## Crystals of four elements: maximum zone-centre phonon frequency without LO shift, elastic constant C11 and Debye temperature

The table below lists maximum zone-centre phonon frequency without LO shift, elastic constant C11 and Debye temperature for 11 crystals of four elements. All values were calculated with PET-OMat-S in UPET 0.3.1.

| crystal | structure | max. phonon at Γ, no LO shift (cm⁻¹) | C11 (GPa) | elastic Debye temperature (K) |
|---|---|---|---|---|
| ScAlGaN3 | I4mm | 697.9 | 419 | 810 |
| Ba2TaMnO6 | P4/mmm | 668.8 | 289 | 462 |
| TiAlWC | P-3m1 | 652.2 | 287 | 502 |
| Al3CoNiIr | P4mm | 403.2 | 272 | 470 |
| Ta2CoCuSn2 | P3m1 | 223.1 | 220 | 271 |
| Mn6PtIrN2 | P4/mmm | 582.5 | 154 | 344 |
| Ca3Ag3SbP2 | P-6 | 225.3 | 101 | 295 |
| In8Co2AgAu | P422 | 177.5 | 92 | 161 |
| In2BSb2As | I-4m2 | 459.4 | 82 | 230 |
| NaLaBiI | P4/mmm | 117.9 | 56 | 168 |
| In3CuAu2Sn6 | P-3m1 | 149.5 | 48 | 116 |

The highest Debye temperature belongs to ScAlGaN3, with 810 K. The lowest belongs to In3CuAu2Sn6, with 116 K. Crystals with a higher elastic constant C11 mostly have a higher Debye temperature as well. It is a tendency, not a strict rule. Ba2TaMnO6 is one case that doesn't fit. Its elastic constant C11 of 289 GPa is higher than the 287 GPa of TiAlWC. Its Debye temperature of 462 K is lower than the 502 K of TiAlWC. 3 crystals in the table contain aluminium. Their mean Debye temperature is 594 K, against 256 K for the others.